## Films that contain arsenic: ionisation energy, band gap and electron affinity

In this section we compare 10 films that contain arsenic. With HSEsol in VASP, we calculate their ionisation energy, band gap and electron affinity, which the table lists. Before these calculations, we relax the crystal structures with PBE.

```
crystal,crystal structure,film,ionisation energy (eV),band gap (eV),electron affinity (eV)
Ga4InAs5(100),Imm2,6.2 Å,5.5,0.92,4.5
AlIn2AsP2(11-20),P3m1,6.2 Å,5.8,1.26,4.5
GaInAs2(11-20),R3m,6.3 Å,5.4,0.94,4.5
In2SbAs(100),Pmn2_1,6.8 Å,5.2,0.88,4.3
Al2AsP(11-20),R3m,11.9 Å,6.0,1.75,4.2
InAs(110),zinc blende,8.8 Å,5.4,1.36,4.0
Al2GaSbAs2(11-20),P3m1,8.4 Å,5.5,1.53,4.0
GaAlAs2(11-20),R3m,8.1 Å,5.6,1.72,3.9
In2AsP(11-20),R3m,8.6 Å,5.5,1.60,3.9
AlIn2As2P(11-20),P3m1,8.4 Å,5.7,1.86,3.8
```

The band gap and the electron affinity mostly move in opposite directions: a larger band gap usually comes with a smaller electron affinity. Compared with In2SbAs(100), AlIn2AsP2(11-20) goes against the trend. It has a larger band gap, 1.26 eV instead of 0.88 eV, and still its electron affinity of 4.5 eV is larger than the 4.3 eV of In2SbAs(100). Al2AsP(11-20) and In2AsP(11-20) also break the trend. The band gap of Al2AsP(11-20) is larger (1.75 eV versus 1.60 eV), yet Al2AsP(11-20) has a larger electron affinity, 4.2 eV against 3.9 eV.